Listed below are 9 crystals of space group P2_13 together with their volume per atom and band gap, as obtained from calculations with SCAN in VASP. The mean atomic mass comes straight from the formula. It is not an output of the calculations.

| crystal | mean atomic mass (u) | volume per atom (Å³) | band gap (eV) |
|---|---|---|---|
| AlNi | 42.84 | 11.82 | 0.00 |
| NiSi | 43.39 | 11.01 | 0.00 |
| SnSO | 55.59 | 15.65 | 0.53 |
| ZrSO | 46.43 | 15.57 | 2.85 |
| RhGe | 87.77 | 14.72 | 0.00 |
| RuSi | 64.58 | 12.76 | 0.34 |
| CoSi | 43.51 | 10.40 | 0.00 |
| HfSO | 75.52 | 14.99 | 3.26 |
| PtSi | 111.58 | 14.56 | 0.00 |

The band gap and the volume per atom tend to rise together in this table. A crystal with a larger band gap will most often have a larger volume per atom. A few may break the pattern. Not every pair follows the trend. For RuSi the band gap is 0.34 eV and the volume per atom is 12.76 Å³. For RhGe they are 0.00 eV and 14.72 Å³. So RuSi has the larger band gap, but its volume per atom is smaller. In this set, SnSO has the largest volume per atom: 15.65 Å³. CoSi lies at the other end, with 10.40 Å³.